We calculated the mean nearest-neighbour distance, density and formation energy of 8 crystals of space group R3m that contain carbon with PBE in VASP, and the results are listed below. The mean atomic mass is not a result of the calculations. It follows directly from the formula.

| crystal | mean nearest-neighbour distance (Å) | mean atomic mass (u) | density (g/cm³) | formation energy (eV/atom) |
|---|---|---|---|---|
| Hf4VCN4 | 2.2274 | 83 | 12.25 | −1.445 |
| Ti5V2C2N5 | 2.1043 | 31 | 5.44 | −1.325 |
| HfNb2VC4 | 2.2059 | 58 | 8.74 | −0.653 |
| NbSi7C8 | 1.9114 | 24 | 3.65 | −0.161 |
| Zr3GeSnC3 | 2.2234 | 63 | 5.80 | 0.113 |
| Al4GeC2 | 2.1385 | 29 | 3.32 | 0.117 |
| Si7Ge3C4 | 2.0116 | 33 | 3.87 | 0.301 |
| Si2C3 | 1.7548 | 18 | 3.11 | 0.446 |

Looking down the mean nearest-neighbour distance column, the largest value belongs to Hf4VCN4 (2.2274 Å) and the smallest to Si2C3 (1.7548 Å). The mean atomic mass and the mean nearest-neighbour distance mostly go up together in this table: a higher mean atomic mass usually comes with a larger mean nearest-neighbour distance. Not every crystal fits, though. Si7Ge3C4 has a higher mean atomic mass than Al4GeC2 (33 u against 29 u), yet a smaller mean nearest-neighbour distance (2.0116 Å against 2.1385 Å).